This table gives static permittivity, elastic constant C44 and Poisson's ratio for 16 crystals of space group P3m1. Calculations done in VASP at the PBEsol level.

| crystal | static relative permittivity | C44 (GPa) | Poisson's ratio |
|---|---|---|---|
| YScN2 | 17.1 | 104.88 | 0.34 |
| B3SbAsP | 10.7 | 102.96 | 0.17 |
| YGaO3 | 15.2 | 61.67 | 0.31 |
| YAlO3 | 13.4 | 56.11 | 0.35 |
| Al2GaP3 | 11.2 | 42.28 | 0.27 |
| AlGa3P4 | 12.0 | 40.27 | 0.25 |
| Al3As2P | 11.2 | 36.44 | 0.27 |
| Al2InP3 | 11.5 | 35.30 | 0.28 |
| Zn2BeSe2S | 9.5 | 30.44 | 0.30 |
| Be3Cd3SeS5 | 9.3 | 22.79 | 0.33 |
| Mg2Zn2SeS3 | 8.2 | 17.61 | 0.34 |
| Mg4TeSeS2 | 7.6 | 13.18 | 0.36 |
| MgZnTe2 | 9.7 | 12.02 | 0.34 |
| Mg3TeSeS | 7.6 | 11.65 | 0.36 |
| CaMgTe2 | 7.5 | 2.88 | 0.43 |
| Ca2PCl | 9.6 | 2.20 | 0.39 |

Where the elastic constant C44 is higher, the static permittivity is mostly higher as well. B3SbAsP is an exception with respect to AlGa3P4. Its elastic constant C44 is higher (102.96 GPa against 40.27 GPa), but its static permittivity is lower (10.7 against 12.0). YScN2 has the highest static permittivity in the table, 17.1. CaMgTe2 has the lowest, 7.5. Similar elastic constant C44, different static permittivity: YScN2 (104.88 GPa, 17.1) and B3SbAsP (102.96 GPa, 10.7).